Maximum atomic spin moment and gap between filled and empty levels across germanium-doped crystals that contain arsenic

Each of the 8 germanium-doped crystals that contain arsenic below appears with its maximum atomic spin moment and gap between filled and empty levels. The values come from calculations with r2SCAN in VASP 6.6.1.

| crystal | crystal structure | defect | max. spin moment of an atom (μB) | gap between filled and empty levels (eV) |
|---|---|---|---|---|
| Sr4As2O | I4/mmm | Ge-doped, cell of 35 atoms | 0.263 | 0.33 |
| Sr3As2O8 | R-3m | Ge-doped, cell of 26 atoms | 0.223 | 0.00 |
| K3Ag3As2 | R-3m | Ge-doped, cell of 32 atoms | 0.223 | 0.00 |
| Na3AsSe3 | R3c | Ge-doped, cell of 28 atoms | 0.224 | 0.68 |
| Sr2As | I4/mmm | Ge-doped, cell of 30 atoms | 0.038 | 0.00 |
| CaAs2O6 | P-31m | Ge-doped, cell of 27 atoms | 0.096 | 0.00 |
| Cd2Si2As3P | C2 | Ge-doped, cell of 32 atoms | 0.228 | 0.14 |
| LaAsO4 | I4_1/a | Ge-doped, cell of 24 atoms | 0.165 | 0.00 |

- Ge-doped Sr4As2O has the largest maximum atomic spin moment in the table, 0.263 μB, and Ge-doped Sr2As the smallest, 0.038 μB.
- Crystals with a larger maximum atomic spin moment tend to have a larger gap between filled and empty levels as well.
- Ge-doped Sr4As2O and Ge-doped Na3AsSe3 run against this trend: Ge-doped Sr4As2O has the larger maximum atomic spin moment (0.263 μB against 0.224 μB), yet its gap between filled and empty levels is smaller, 0.33 eV against 0.68 eV.